We calculated the volume per atom and lattice parameter c of 9 crystals of space group Cc that contain antimony with PET-OMat-S in UPET 0.3.1. The results are collected in the table below.

```
crystal    volume per atom (Å³)   c (Å)
In2AuSb3                 34.260  7.9001
AlGa2Sb3                 30.093  7.6157
AlGa3Sb4                 30.096  8.4404
AlGaInSb3                32.097  7.7767
Al3Sb2As                 27.799  7.4059
AlInBSb3                 27.605  7.4476
Ga3Sb2N                  22.142  6.7375
InSbTe3                  38.503  8.2044
In2SbAs                  33.061  8.7074
```

The largest lattice parameter c in the table belongs to In2SbAs (8.7074 Å), and the smallest to Ga3Sb2N (6.7375 Å). When the crystals are compared by lattice parameter c, those with a larger lattice parameter c mostly also have a larger volume per atom. Compare AlGa3Sb4 and In2AuSb3. AlGa3Sb4 has the larger lattice parameter c, 8.4404 Å against 7.9001 Å. Its volume per atom, however, is smaller: 30.096 Å³ against 34.260 Å³.